Crystals of three elements: band gap and density

The band gap and density in this table came from LAK calculations run in VASP, one for each of the 16 crystals of three elements.

| crystal | structure | band gap (eV) | density (g/cm³) |
|---|---|---|---|
| KMgF3 | cubic perovskite | 8.33 | 3.216 |
| Mg3Te2Se | Imm2 | 2.94 | 3.551 |
| CsSrF3 | R-3c | 7.04 | 4.287 |
| LiAgS | half-Heusler | 1.34 | 4.303 |
| Zn3SeS2 | I-4m2 | 2.59 | 4.378 |
| Sc2Sn2O7 | C2/m | 3.56 | 4.503 |
| RbLaSe2 | R-3m | 2.75 | 4.524 |
| Ti7C3N4 | I4mm | 0.00 | 5.052 |
| Ba2ZrO4 | I4/mmm | 3.75 | 5.867 |
| Zr3TiN4 | R-3m | 0.00 | 6.668 |
| TaClF3 | cubic perovskite | 0.00 | 6.703 |
| Al3WN2 | Imm2 | 0.00 | 7.083 |
| TiNbMo2 | F-43m | 0.00 | 8.094 |
| HfNiSn | half-Heusler | 0.55 | 10.101 |
| TaRuBi | half-Heusler | 0.72 | 12.724 |
| Ta5NbSb2 | P-4m2 | 0.00 | 13.517 |

As a tendency rather than a strict rule, the crystals with the larger band gaps had the lower densities. An exception we marked was Ba2ZrO4. Its band gap of 3.75 eV was larger than the 1.34 eV of LiAgS, but its density of 5.867 g/cm³ came out higher than the 4.303 g/cm³ of LiAgS. Another case like that was TaRuBi versus Ti7C3N4. The band gap of TaRuBi came out at 0.72 eV and that of Ti7C3N4 at 0.00 eV, so TaRuBi was ahead there, but the density of TaRuBi was higher at 12.724 g/cm³, compared with 5.052 g/cm³ for Ti7C3N4. Looking down the density column, Ta5NbSb2 came out on top with 13.517 g/cm³, while KMgF3 was at the other end with 3.216 g/cm³.